**Table of density of states near the Fermi level and maximum atomic spin moment: crystals that contain sulfur**

The density of states near the Fermi level and maximum atomic spin moment of 11 crystals that contain sulfur were computed with VASP 6.6.1, using rev-vdW-DF2, and are shown in the following table.

| crystal | structure | DOS within 0.2 eV of the Fermi level (states/eV per atom) | max. spin moment of an atom (μB) |
|---|---|---|---|
| MnNiSb2S6 | C2 | 0.50 | 2.4 |
| Re2SeS3 | P3m1 | 0.81 | 0.2 |
| Ni2SCl2O | Pmm2 | 0.46 | 0.4 |
| MnSnS3 | R3m | 0.41 | 2.8 |
| FeWSeS3 | P3m1 | 0.52 | 1.5 |
| VCrSe2S2 | P3m1 | 0.37 | 0.6 |
| TiV2S6 | P-31m | 0.60 | 0.5 |
| ReMoSeS3 | P3m1 | 0.53 | 0.4 |
| FeCuSO | P4/nmm | 1.12 | 3.4 |
| VWSeS3 | P3m1 | 0.38 | 0.7 |
| CrSbS3 | P3m1 | 0.44 | 2.9 |

Knowing the maximum atomic spin moment of a crystal in this table tells little about its density of states near the Fermi level.

Calculations of this kind do not show whether all of these crystals can be made, and some of them exist only on paper.